Results for single layers that contain chlorine: mean nearest-neighbour distance and maximum atomic spin moment

Calculated values of mean nearest-neighbour distance and maximum atomic spin moment are given below for 16 single layers that contain chlorine. All calculations were performed with r2SCAN+rVV10 in the unnamed plane-wave code.

```
crystal,mean nearest-neighbour distance (Å),max. spin moment of an atom (μB)
Cr2InFeCl4O4,2.136,3.9
VCrCl2O2,2.093,2.4
FeCl2,2.453,3.6
NiCl2,2.389,1.6
V2Br3ClF2,2.225,1.6
V2Br3Cl2F,2.262,1.6
V2Br3Cl3,2.430,1.8
MnCrAl2Cl4O4,2.027,3.3
NiHgCl4,2.455,1.6
NiIClO8,1.644,1.7
MgNiCl4,2.421,1.6
CrClO,2.089,2.4
MnCl3,2.270,3.6
CdNiCl4,2.451,1.6
MnNiCl4,2.428,4.4
CoCl2,2.429,2.6
```

NiHgCl4 shows the largest mean nearest-neighbour distance of the table and NiIClO8 the smallest. In these data, the mean nearest-neighbour distance gives no clear indication of the maximum atomic spin moment. The crystals V2Br3Cl3 and MnNiCl4 have nearly the same mean nearest-neighbour distance (2.430 Å and 2.428 Å) but clearly different values of maximum atomic spin moment (1.8 μB and 4.4 μB).